This section turns to 13 crystals that contain iron, whose band gap on the k-point mesh and formation energy were computed with PBE+U as implemented in VASP 6.6.1 and are listed in the table that follows. Zero stands for any gap under 0.1 eV.

| crystal | gap on the k-point mesh (eV) | formation energy (eV/atom) |
|---|---|---|
| Rb2MnFeF6 (P4/mmm) | 3.6 | −2.91 |
| DyYFe2O6 (Pmc2_1) | 2.9 | −2.90 |
| NaFeW2O8 (P2/c) | 2.8 | −2.13 |
| CaMgFe4O8 (Pmn2_1) | 2.4 | −2.08 |
| Na2TaFe3O8 (C2/m) | 2.0 | −2.15 |
| ZnCdFe4O8 (Pmmn) | 1.8 | −1.56 |
| La4MnFe3O12 (P-1) | 0.8 | −2.90 |
| VFeReO6 (P4_2nm) | 0.4 | −2.08 |
| Sm9Eu2In9Fe4 (Cmmm) | 0.0 | −0.26 |
| Li5Mn5Fe2O12 (C2) | 0.0 | −2.04 |
| MnFeNi4O8 (F-43m) | 0.0 | −1.34 |
| GdFe4Si2 (P4_2/mnm) | 0.0 | −0.42 |
| NaFePtO3 (Fddd) | 0.0 | −1.10 |

On the whole, crystals with a larger band gap on the k-point mesh tend to have a lower formation energy, although the tendency is not without exceptions. An exception can be seen in CaMgFe4O8 compared with La4MnFe3O12, since CaMgFe4O8 has a larger band gap on the k-point mesh (2.4 eV as opposed to 0.8 eV) but a higher formation energy (−2.08 eV/atom as opposed to −2.90 eV/atom). Another case runs against the trend. Although the band gap on the k-point mesh of ZnCdFe4O8 is larger than that of VFeReO6 (1.8 eV versus 0.4 eV), the formation energy of ZnCdFe4O8 is higher, at −1.56 eV/atom compared with −2.08 eV/atom. Calculations like these leave open whether all of the crystals can be produced, and a number of them have so far existed only on paper.